# Calculated density of states near the Fermi level, density and mean nearest-neighbour distance of crystals that contain antimony

The table lists 7 crystals that contain antimony with their density of states near the Fermi level, density and mean nearest-neighbour distance. We calculate all values with WC in SIESTA.

```
crystal,structure,DOS within 0.2 eV of the Fermi level (states/eV per atom),density (g/cm³),mean nearest-neighbour distance (Å)
InAuPdSb,P3m1,0.4,10.45,2.761
La2Sb,I4/mmm,1.4,6.91,3.293
MgZnGeSb2,P-6m2,0.4,5.10,2.680
Ga3BSb4,R3m,0.0,5.57,2.519
GaPt2Sb,Pmn2_1,0.3,13.41,2.603
CuSbTe2,R-3m,0.3,7.34,2.850
BSbAsP,R3m,0.2,5.31,2.156
```

At the top of the mean nearest-neighbour distance scale stands La2Sb, with 3.293 Å. At the bottom stands BSbAsP, with 2.156 Å. The table shows a trend. The density of states near the Fermi level is usually higher in crystals whose mean nearest-neighbour distance is larger. MgZnGeSb2 has a mean nearest-neighbour distance of 2.680 Å and a density of states near the Fermi level of 0.4 states/eV per atom. CuSbTe2 has a larger mean nearest-neighbour distance, 2.850 Å. Its density of states near the Fermi level, 0.3 states/eV per atom, is nonetheless lower. This pair goes against the trend. Not every crystal here is known to be makeable. These calculations do not settle that, and some crystals exist only on paper.